# Calculated volume per atom and longitudinal speed of sound of crystals that contain nickel

Using SevenNet-0+D3(BJ) as implemented in SevenNet, the volume per atom and longitudinal speed of sound of 9 crystals that contain nickel were calculated. The results are shown below.

| crystal | volume per atom (Å³) | longitudinal speed of sound (km/s) |
|---|---|---|
| TiNiSi (half-Heusler) | 13.968 | 6.414 |
| Sr2NiSeO6 (I4/m) | 11.751 | 6.047 |
| TiNiGe (half-Heusler) | 14.761 | 5.552 |
| TiNiSn (half-Heusler) | 16.878 | 4.731 |
| K2NiO2 (I4/mmm) | 19.723 | 4.067 |
| RbK3Ni2O4 (Amm2) | 20.466 | 3.920 |
| RbKNiO2 (Cmcm) | 21.110 | 3.735 |
| Rb3KNi2O4 (Amm2) | 21.794 | 3.472 |
| Rb2NiO2 (I4/mmm) | 22.478 | 3.238 |

- The volume per atom and the longitudinal speed of sound tend to move in opposite directions: a larger volume per atom usually comes with a lower longitudinal speed of sound.
- Not every pair follows the pattern. For TiNiSi and Sr2NiSeO6, the volumes per atom are 13.968 Å³ and 11.751 Å³, so TiNiSi has the larger volume per atom, yet the longitudinal speeds of sound are 6.414 km/s and 6.047 km/s, and the longitudinal speed of sound of TiNiSi is the higher one.
- Averaged over the 4 crystals that contain rubidium, the longitudinal speed of sound is 3.591 km/s, compared with 5.362 km/s for the rest.
- At 6.414 km/s, the longitudinal speed of sound of TiNiSi is the highest listed here. The lowest value, 3.238 km/s, is that of Rb2NiO2.
- The series TiNiSi 6.414 km/s, TiNiGe 5.552 km/s, TiNiSn 4.731 km/s replaces one element by the next heavier one in its group, and the longitudinal speed of sound decreases each time.